Crystals that contain zirconium: calculated formation energies

The following table gives the formation energies for 9 crystals that contain zirconium. These values come from PBEsol calculations carried out in GPAW. The column of mean atomic mass is determined by the formula, not by the calculations.

```
crystal	structure	mean atomic mass (u)	formation energy (eV/atom)
ZrHf4W3C8	Cm	90.80	-0.5999
MgZrSb2	R-3m	89.76	-0.4330
CaZrPd6B	P4mm	86.74	-0.6687
ZrNbMo2Si4	Pmmm	61.05	-0.2968
Zr7WN8	P-3m1	58.40	-1.4074
Ba2Zr3HfSn2O12	Cm	57.81	-2.9446
Zr3MoN4	P-6m2	53.21	-1.4601
ZrNbSi4	F222	49.41	-0.6562
SrZrO3	Pnma	45.37	-3.3924
```

Where the mean atomic mass is higher, the formation energy is usually higher too. The trend does not hold for ZrHf4W3C8 and ZrNbMo2Si4. Although the mean atomic mass of ZrHf4W3C8 is higher (90.80 u compared with 61.05 u), its formation energy is lower, at −0.5999 eV/atom against −0.2968 eV/atom.